The density of states near the Fermi level and product of resistivity and mean free path given below for 8 crystals that contain selenium come from calculations with PBE+D3(BJ) in VASP.

| crystal | DOS within 0.2 eV of the Fermi level (states/eV per atom) | resistivity × mean free path (×10⁻¹⁶ Ω m²) |
|---|---|---|
| PtSnSe4 (P-3m1) | 0.168 | 84.70 |
| ZrTaSe4 (P-3m1) | 0.431 | 22.40 |
| TaSnSe4 (P-3m1) | 0.340 | 27.46 |
| TaSe2 (CdI2 type) | 0.484 | 14.10 |
| TaWSe4 (P-6m2) | 0.431 | 32.09 |
| TaSe2 (R-3m) | 0.523 | 14.28 |
| NbSe2 (R-3m) | 0.592 | 14.00 |
| TiPtSe3S (P3m1) | 0.310 | 41.99 |

Across the table, the density of states near the Fermi level ranges from 0.168 states/eV per atom for PtSnSe4 to 0.592 states/eV per atom for NbSe2. There is a general tendency for the product of resistivity and mean free path to be smaller where the density of states near the Fermi level is higher. A counterexample is TaWSe4, whose density of states near the Fermi level (0.431 states/eV per atom) is higher than that of TaSnSe4 (0.340 states/eV per atom) but whose product of resistivity and mean free path (32.09 ×10⁻¹⁶ Ω m²) is larger than the value for TaSnSe4 (27.46 ×10⁻¹⁶ Ω m²).